The workflow computed density of states near the Fermi level and net spin moment per atom for 8 crystals that contain iridium. It used TPSS as the method and VASP as the program. The results are collected in the following table. Structure relaxation was done in a separate step with PBEsol. The mean atomic mass is fixed by the composition. The calculations play no part in it. Calculations of this kind do not establish that a crystal can be made. Some of the crystals here exist only on paper.

```
crystal,DOS within 0.2 eV of the Fermi level (states/eV per atom),mean atomic mass (u),net moment per atom (μB)
Fe2Ni2Pt3Ir (Pmmm),0.7,125.8,1.221
MnIrSb (half-Heusler),0.5,123.0,1.020
MnFeNi3Ir3 (P-4m2),1.0,107.9,0.802
CoIr (R-3m),1.3,125.6,0.759
Co2RhIr (Cm),1.4,103.2,0.707
CdCoIrSi (P4mm),0.4,97.9,0.135
Al4CoCu2Ir (P4mm),0.2,60.8,0.083
MnAl5Co2PtIr (Pm),0.4,69.5,0.041
```

The largest net spin moment per atom in the table is that of Fe2Ni2Pt3Ir, 1.221 μB. The smallest is that of MnAl5Co2PtIr, 0.041 μB. Sorting by net spin moment per atom gives a rough picture of the mean atomic mass. Crystals with a larger net spin moment per atom mostly also have a higher mean atomic mass. MnIrSb and CoIr are an example of an exception. Although the net spin moment per atom of MnIrSb is larger, at 1.020 μB against 0.759 μB, its mean atomic mass is lower, at 123.0 u against 125.6 u. The 5 crystals that contain cobalt have a mean net spin moment per atom of 0.345 μB. The other crystals have a mean net spin moment per atom of 1.014 μB.